**Calculated band gap, electronic permittivity and minimum optical phonon frequency for crystals of three elements**

For 8 crystals of three elements, the band gap, electronic permittivity and minimum optical phonon frequency were calculated with r2SCAN using the unnamed plane-wave code, and the results are collected in the table.

| crystal | structure | band gap (eV) | electronic relative permittivity | min. optical phonon at Γ (cm⁻¹) |
|---|---|---|---|---|
| NaHO | P2_1/m | 3.692 | 2.24 | -260.97 |
| NaInS2 | Pna2_1 | 2.612 | 4.12 | 51.13 |
| Ca2MgS3 | Cc | 4.037 | 3.56 | 53.62 |
| SiGeO4 | C222_1 | 5.196 | 2.47 | 64.02 |
| Cu2SiS3 | Cmc2_1 | 1.538 | 7.82 | 68.89 |
| CsNbO3 | P4mm | 2.062 | 3.91 | 88.85 |
| RbNbO3 | P4mm | 2.098 | 3.89 | 113.72 |
| Na3VO4 | I-42m | 4.326 | 2.56 | 136.41 |

In this set, the electronic permittivity was highest for Cu2SiS3, with 7.82, and lowest for NaHO, with 2.24. Crystals with a higher electronic permittivity mostly had a smaller band gap.

Against this tendency, Na3VO4 had a higher electronic permittivity than NaHO (2.56 against 2.24) but a band gap that was larger (4.326 eV against 3.692 eV). Averaged over the 3 crystals that contain sulfur, the electronic permittivity was 5.17. For the other crystals, the mean was 3.01.

The phonon frequencies were tabulated with imaginary modes given a negative sign. Where one appeared, we concluded that the structure was not stable as it stood.